For 8 crystals that contain titanium, the table gives the minimum direct gaps as calculated with PBE+rVV10L+U. The calculations were run in VASP. The crystal structures used here were relaxed beforehand with PBE. The mean atomic mass follows from the formula of each crystal, so it is known before any calculation is run.

| crystal | structure | minimum direct gap (eV) | mean atomic mass (u) |
|---|---|---|---|
| TiSnPb2O6 | P4/mmm | 2.24 | 68 |
| SrTiO3 | P6_3/mmc | 2.31 | 37 |
| SrZrTiPbO6 | F-43m | 2.87 | 53 |
| HfTiPb2O6 | P4/mmm | 2.29 | 74 |
| TiZn2GeO6 | R3 | 3.22 | 35 |
| SrTiO3 | cubic perovskite | 2.76 | 37 |
| SrTiO3 | I4/mcm | 2.43 | 37 |
| ZrTiPb2O6 | P4/mmm | 2.26 | 65 |

- Looking at the minimum direct gap column, TiZn2GeO6 comes out on top with 3.22 eV and TiSnPb2O6 at the bottom with 2.24 eV.
- In this table, a higher mean atomic mass mostly goes along with a smaller minimum direct gap.
- SrTiO3 (P6_3/mmc) and SrZrTiPbO6 are one counterexample. The mean atomic mass of SrZrTiPbO6 (53 u) is higher than that of SrTiO3 (P6_3/mmc) (37 u), but the minimum direct gap of SrZrTiPbO6 (2.87 eV) is larger than that of SrTiO3 (P6_3/mmc) (2.31 eV).